Table of band gap and lattice parameter b for crystals of space group Pnnm

This table gives band gap and lattice parameter b for 6 crystals of space group Pnnm. The values are not measured. They were calculated with SCAN, using VASP.

\begin{tabular}{lrr}
\hline
crystal & band gap (eV) & b (Å) \\
\hline
SrCl2 & 5.944 & 6.721 \\
MgCl2 & 5.847 & 6.033 \\
CaCl2 & 6.073 & 6.437 \\
FeSe2 & 1.101 & 5.757 \\
CdCl2 & 3.283 & 6.309 \\
OsSe2 & 0.612 & 5.946 \\
\hline
\end{tabular}

Of all crystals in the table, CaCl2 has the largest band gap and OsSe2 the smallest. The band gap and the lattice parameter b tend to rise together: a larger band gap usually goes with a larger lattice parameter b. The tendency does not hold for MgCl2 and CdCl2. For MgCl2, the band gap is 5.847 eV and the lattice parameter b is 6.033 Å. For CdCl2, they are 3.283 eV and 6.309 Å. So MgCl2 has the larger band gap but the smaller lattice parameter b.